Change in volume per atom and substitution energy of silicon-doped crystals

The table below lists the change in volume per atom and substitution energy of 18 silicon-doped crystals, calculated with PET-OMAD-S in UPET.

| crystal | crystal structure | defect | change in volume (%) | substitution energy (eV) |
|---|---|---|---|---|
| Sc3Ga2InN6 | Cm | Si-doped, cell of 24 atoms | -1.8 | -0.770 |
| Ti4Al2CN | P-3m1 | Si-doped, cell of 32 atoms | -1.0 | -0.460 |
| Ta6GeSn | Pm-3 | Si-doped, cell of 32 atoms | -0.3 | -0.341 |
| NbAl5 | R-3c | Si-doped, cell of 36 atoms | -0.4 | 0.061 |
| AgAsPI | Pmm2 | Si-doped, cell of 32 atoms | -0.4 | 0.377 |
| Al2GaInSbAs3 | Pm | Si-doped, cell of 32 atoms | -1.7 | 0.527 |
| TaNbAsP | Imm2 | Si-doped, cell of 36 atoms | -0.2 | 0.532 |
| GaSb | wurtzite | Si-doped, cell of 36 atoms | -0.2 | 0.698 |
| Al3Cu2 | P-3m1 | Si-doped, cell of 30 atoms | -0.1 | 0.746 |
| InSb | zinc blende | Si-doped, cell of 32 atoms | -1.5 | 0.985 |
| Ti2Pb2P3F3 | Pmmm | Si-doped, cell of 30 atoms | 0.3 | 1.247 |
| GaCuSe2 | P-4m2 | Si-doped, cell of 32 atoms | -0.2 | 1.248 |
| In4As3P | P-43m | Si-doped, cell of 32 atoms | -0.2 | 1.298 |
| In8As5N3 | I-4m2 | Si-doped, cell of 32 atoms | -0.3 | 1.299 |
| Ca3Ag3BiP2 | P-6 | Si-doped, cell of 27 atoms | 0.6 | 1.334 |
| Al2Ga2AsPN2 | P2 | Si-doped, cell of 32 atoms | 0.3 | 1.674 |
| Al2PN | R3m | Si-doped, cell of 28 atoms | -0.1 | 2.112 |
| AlB4PN4 | R3m | Si-doped, cell of 40 atoms | 2.5 | 3.368 |

Of all entries, Si-doped AlB4PN4 has the largest change in volume per atom (2.5 %) and Si-doped Sc3Ga2InN6 the smallest (-1.8 %). In general, the larger the change in volume per atom, the higher the substitution energy, although the trend is not strict. Compare Si-doped Al3Cu2 and Si-doped In8As5N3: the change in volume per atom is -0.1 % for Si-doped Al3Cu2 and -0.3 % for Si-doped In8As5N3, so Si-doped Al3Cu2 has the larger change in volume per atom. Its substitution energy, however, is lower: 0.746 eV against 1.299 eV. Averaged over the 5 crystals that contain indium, the change in volume per atom is -1.1 %, compared with 0.1 % for the remaining crystals. All defects are taken as neutral. Their energies are given for exchange of atoms with the pure elements.